**Mean nearest-neighbour distance, electron–phonon coupling constant and electron mean free path at 300 K for a set of crystals of three elements**

The table below lists the mean nearest-neighbour distance, electron–phonon coupling constant and electron mean free path at 300 K of 12 crystals of three elements, as calculated with PBEsol in the unnamed plane-wave code.

```
crystal   structure  mean nearest-neighbour distance (Å)  electron–phonon coupling λ  electron mean free path at 300 K (nm)
ZrTi2C3        Immm                                2.177                        0.21                                     18
AlCu6Rh       P-6m2                                2.553                        0.18                                     15
Ti2TaGe6       C222                                2.645                        0.26                                     11
ZrTiSi4        F222                                2.587                        0.32                                     11
Hf3TiN4       P-6m2                                2.211                        0.42                                      8
Hf4BN3        Pm-3m                                2.282                        0.51                                      8
Ta2Al3Ni       R-3m                                2.582                        0.24                                      7
TiNbC2     I4_1/amd                                2.167                        0.46                                      7
CoCu2Mo        P4mm                                2.485                        0.38                                      6
Ti3AlCu2     P4/mmm                                2.683                        0.44                                      4
Zr3TiN4      I4/mmm                                2.220                        0.84                                      4
TaVC2         P-3m1                                2.158                        0.56                                      3
```

The electron–phonon coupling constant ranges from 0.18 for AlCu6Rh to 0.84 for Zr3TiN4. For most entries, a larger electron–phonon coupling constant is accompanied by a shorter electron mean free path at 300 K. Hf4BN3 and CoCu2Mo run against this tendency. Although Hf4BN3 has the larger electron–phonon coupling constant (0.51, compared with 0.38 for CoCu2Mo), its electron mean free path at 300 K of 8 nm is longer than the 6 nm of CoCu2Mo. ZrTiSi4 and Ta2Al3Ni constitute a further counterexample. The larger electron–phonon coupling constant is obtained for ZrTiSi4, at 0.32 compared with 0.24 for Ta2Al3Ni. Nevertheless, the electron mean free path at 300 K of ZrTiSi4 (11 nm) is longer than the 7 nm calculated for Ta2Al3Ni. Averaged over the 3 crystals that contain nitrogen, the electron–phonon coupling constant is 0.59, and averaged over the others, 0.34.